Here the calculated shear modulus, maximum zone-centre phonon frequency without LO shift, bulk modulus and mean nearest-neighbour distance are shown for 9 crystals of three elements. The values come from PET-OMat-S calculations carried out in UPET.

| crystal | structure | shear modulus (GPa) | max. phonon at Γ, no LO shift (cm⁻¹) | bulk modulus (GPa) | mean nearest-neighbour distance (Å) |
|---|---|---|---|---|---|
| MnFe3B4 | Pm | 148.83 | 756.5 | 238.1 | 1.970 |
| ScNbO4 | P2_1/c | 92.99 | 749.0 | 191.7 | 2.020 |
| SrHfN2 | R-3m | 110.17 | 588.6 | 151.2 | 2.357 |
| Zr7WN8 | P-3m1 | 110.81 | 502.5 | 235.9 | 2.293 |
| Lu2Fe3Si5 | Ibam | 101.12 | 430.3 | 157.8 | 2.409 |
| Al5Co2Ru3 | Cmmm | 104.51 | 377.7 | 185.3 | 2.512 |
| ZnReS4 | P2/m | 43.19 | 364.8 | 97.2 | 2.322 |
| NbCoRu | Imma | 80.63 | 323.1 | 231.6 | 2.593 |
| Zr3Ti2Ge3 | P6_3/mcm | 72.53 | 304.3 | 122.2 | 2.735 |

At 148.83 GPa, the shear modulus of MnFe3B4 is the highest in this set, while ZnReS4 has the lowest shear modulus, 43.19 GPa. The shear modulus mostly follows the maximum zone-centre phonon frequency without LO shift, so that a higher maximum zone-centre phonon frequency without LO shift tends to come with a higher shear modulus. Zr7WN8 and ScNbO4 are one counterexample. The maximum zone-centre phonon frequency without LO shift of ScNbO4 (749.0 cm⁻¹) is higher than that of Zr7WN8 (502.5 cm⁻¹), but the shear modulus of ScNbO4 (92.99 GPa) is lower than that of Zr7WN8 (110.81 GPa).